For 7 crystals of three elements, the band gaps were calculated with LDA using VASP, and the results are collected in the table below. The geometries used here are not relaxed with the same method as the properties. They come from an earlier relaxation with PBE+D3(BJ). The mean atomic mass listed here requires no calculation beyond averaging the atomic masses in the formula.

```
crystal,structure,band gap (eV),mean atomic mass (u)
Hf3Nb2Te10,P-3m1,0.000,133
TaMoSe4,P-3m1,0.000,99
MoSeS,P3m1,0.236,69
ReSn3S8,P-6m2,0.000,67
Mo2SeS3,P3m1,0.624,61
Ta2W2O11,R-3m,2.727,60
AlB3N4,Pmm2,2.318,14
```

Although the mean atomic mass of Mo2SeS3 (61 u) is close to that of Ta2W2O11 (60 u), their band gaps differ markedly: 0.624 eV against 2.727 eV. Crystals with a higher mean atomic mass tend, on the whole, to have a smaller band gap. An exception is MoSeS compared with ReSn3S8: although the mean atomic mass of MoSeS is higher (69 u against 67 u), its band gap is larger (0.236 eV against 0.000 eV).